### Data on molybdenum-doped crystals: substitution energy and maximum atomic spin moment

For 6 molybdenum-doped crystals, the substitution energy and maximum atomic spin moment were calculated with PBE using GPAW, and the results are given below.

| crystal | crystal structure | defect | substitution energy (eV) | max. spin moment of an atom (μB) |
|---|---|---|---|---|
| KNbF6 | P4_2/mcm | Mo-doped, cell of 32 atoms | 4.1 | 0.82 |
| Ta2O5 | Cmmm | Mo-doped, cell of 28 atoms | 3.5 | 0.77 |
| Ba3SrNb2O9 | P-3m1 | Mo-doped, cell of 30 atoms | 3.1 | 0.68 |
| TaNbO5 | Cm | Mo-doped, cell of 28 atoms | 3.1 | 0.76 |
| NbTl3Se4 | I-43m | Mo-doped, cell of 32 atoms | 1.9 | 0.66 |
| Co3W | P6_3/mmc | Mo-doped, cell of 24 atoms | 0.1 | 0.40 |

The maximum atomic spin moment and the substitution energy tend to rise together: a larger maximum atomic spin moment usually goes with a higher substitution energy.